## Minimum optical phonon frequency, maximum zone-centre phonon frequency without LO shift and volume per atom for a set of crystals that contain niobium

Listed below are the minimum optical phonon frequency, maximum zone-centre phonon frequency without LO shift and volume per atom of 10 crystals that contain niobium. None of the values is taken from experiment: each was calculated with PBEsol, with VASP used for the runs.

```
crystal	min. optical phonon at Γ (cm⁻¹)	max. phonon at Γ, no LO shift (cm⁻¹)	volume per atom (Å³)
NbAlPb2O6 (P4/mmm)	-89.55	716.13	12.12
KNaNb2O6 (R3m)	-28.18	908.84	12.59
Ba2NbFeO6 (Fm-3m)	120.35	743.52	13.10
BaNb2PbO6 (P4/mmm)	-34.68	579.21	13.38
NbAlNiRu (P4mm)	144.84	330.13	13.73
NbPdSi (Pnma)	108.01	397.23	14.81
NbSiP (P4/nmm)	107.90	474.44	14.83
Nb3Zn (Pmm2)	-116.58	214.22	16.82
Nb2SiAs (P6_3/mmc)	116.10	433.53	17.13
TaNb2 (I4/mmm)	153.31	198.29	17.52
```

As a rule, though not without exceptions, the maximum zone-centre phonon frequency without LO shift is lower for those crystals whose volume per atom is larger. The trend does not hold for NbSiP and NbAlNiRu: although NbSiP has the larger volume per atom of the two (14.83 Å³ against 13.73 Å³), its maximum zone-centre phonon frequency without LO shift of 474.44 cm⁻¹ is higher than the 330.13 cm⁻¹ of NbAlNiRu. The table may be divided into the 4 crystals that contain oxygen and the others. The mean volume per atom is 12.80 Å³ in the first group and 15.81 Å³ in the second. A negative value in the phonon frequency column is to be read as an imaginary frequency. Such a frequency shows that the structure, as given, is not stable.